**Crystals of space group Amm2 and their formation energy and density of states near the Fermi level**

Below are 13 crystals of space group Amm2. Their formation energy and density of states near the Fermi level were calculated with PBE. The program was SIESTA. The mean atomic mass comes from the formula alone. No calculation was needed for it. Not every crystal here has been made. These calculations cannot tell which ones can be. Some are known only from calculations.

```
crystal,formation energy (eV/atom),DOS within 0.2 eV of the Fermi level (states/eV per atom),mean atomic mass (u)
ZrHf3P3C,-1.18,0.339,91.45
CoNi2Pd3,0.08,1.531,82.60
Fe3CoNiPt,-0.10,0.893,80.04
HfWSi4,-0.20,0.458,79.11
Sr4In2PN,-0.71,0.491,78.14
Al4NiCuPt2,-0.71,0.289,77.54
IrWO5,-1.42,0.261,65.15
VWSi4,-0.14,0.662,57.85
TiTaSi4,-0.42,0.451,56.86
TiAl4W,-0.20,0.619,56.61
HfTiSi4,-0.57,0.238,56.45
CdCoB2,0.29,0.572,48.24
CuAgO4,0.21,0.810,39.24
```

The highest density of states near the Fermi level in the table belongs to CoNi2Pd3, at 1.531 states/eV per atom. The lowest belongs to HfTiSi4, at 0.238 states/eV per atom. Crystals with a higher density of states near the Fermi level mostly have a higher formation energy as well. Compare ZrHf3P3C with HfTiSi4. ZrHf3P3C has a density of states near the Fermi level of 0.339 states/eV per atom, HfTiSi4 one of 0.238 states/eV per atom. Still, ZrHf3P3C has a lower formation energy, with -1.18 eV/atom against -0.57 eV/atom. 3 crystals in the table contain cobalt. Their mean density of states near the Fermi level is 0.999 states/eV per atom. The mean for the others is 0.462 states/eV per atom.